Calculated mean nearest-neighbour distance, transverse speed of sound, maximum zone-centre phonon frequency without LO shift and Young's modulus of crystals that contain aluminium

Listed here are 11 crystals that contain aluminium with their mean nearest-neighbour distance, transverse speed of sound, maximum zone-centre phonon frequency without LO shift and Young's modulus. I obtained every value from MACE-MPA-0 calculations run in MACE 0.3.16.

| crystal | structure | mean nearest-neighbour distance (Å) | transverse speed of sound (km/s) | max. phonon at Γ, no LO shift (cm⁻¹) | Young's modulus (GPa) |
|---|---|---|---|---|---|
| Ba10Al10InPb | Pmm2 | 3.192 | 1.964 | 266.15 | 43.6 |
| Zn2Al7 | P-31m | 2.830 | 2.371 | 245.71 | 56.1 |
| AlGa2SbAs2 | Pm | 2.511 | 2.451 | 332.14 | 73.6 |
| AlCdS2Cl | P2/m | 2.468 | 2.455 | 422.11 | 51.4 |
| Al5BAs6 | P3m1 | 2.384 | 2.934 | 407.56 | 84.9 |
| TiAlCoCu | Pmmm | 2.524 | 2.997 | 335.88 | 150.7 |
| TaAl5CuW | P4/mmm | 2.648 | 3.047 | 328.05 | 192.5 |
| Al3InS6 | Cm | 2.312 | 3.095 | 450.36 | 78.9 |
| Al6CuRu2 | C2/m | 2.585 | 3.237 | 402.52 | 156.9 |
| Ta2VAl9 | Fmmm | 2.630 | 4.088 | 378.73 | 248.0 |
| Sc2Al2InN5 | R-3m | 2.183 | 4.649 | 659.32 | 282.8 |

I see a general tendency for transverse speed of sound and Young's modulus to increase together. Al3InS6 and TiAlCoCu go against this: Al3InS6 has the higher transverse speed of sound of the two (3.095 km/s against 2.997 km/s), yet its Young's modulus is lower (78.9 GPa against 150.7 GPa).